This table covers 12 point defects in crystals that contain manganese. For each of them it gives the maximum shift of a host atom and maximum atomic spin moment. The values come from PBE calculations run in the unnamed code.

| crystal | crystal structure | defect | max. shift of a host atom (Å) | max. spin moment of an atom (μB) |
|---|---|---|---|---|
| MnFePd6 | Fm-3m | Fe vacancy, cell of 31 atoms | 0.008 | 3.948 |
| Mn2NiO3 | P-3m1 | Mn-on-Ni antisite, cell of 48 atoms | 0.062 | 4.009 |
| Zr6MnTe2 | P-62m | Mn-on-Te antisite, cell of 27 atoms | 0.086 | 3.248 |
| Na4Li2MnCl8 | I4/mmm | Li-on-Na antisite, cell of 30 atoms | 0.120 | 4.376 |
| Mn6SnBi | P-6m2 | Mn vacancy (10-fold site), cell of 23 atoms | 0.162 | 2.707 |
| Ti2MnNiO6 | R3 | Mn vacancy, cell of 39 atoms | 0.200 | 3.601 |
| MnO | R-3m | Mn vacancy, cell of 27 atoms | 0.281 | 4.084 |
| MnNi6Se8 | Fm-3m | Se vacancy (5-fold site), cell of 29 atoms | 0.446 | 2.829 |
| MnAlO3 | P-1 | Al vacancy, cell of 29 atoms | 0.453 | 3.005 |
| NaMnO2 | P2/c | O interstitial, cell of 33 atoms | 0.712 | 3.047 |
| V2Mn2O7 | C2/m | V vacancy, cell of 32 atoms | 0.992 | 3.988 |
| K2MnPI | Ima2 | K interstitial, cell of 31 atoms | 2.640 | 3.957 |

No crystal in the table exceeds the maximum shift of a host atom of the K interstitial in K2MnPI, which is 2.640 Å. None falls below that of the Fe vacancy in MnFePd6, which is 0.008 Å. A crystal's maximum shift of a host atom gives no clear hint of its maximum atomic spin moment in this set.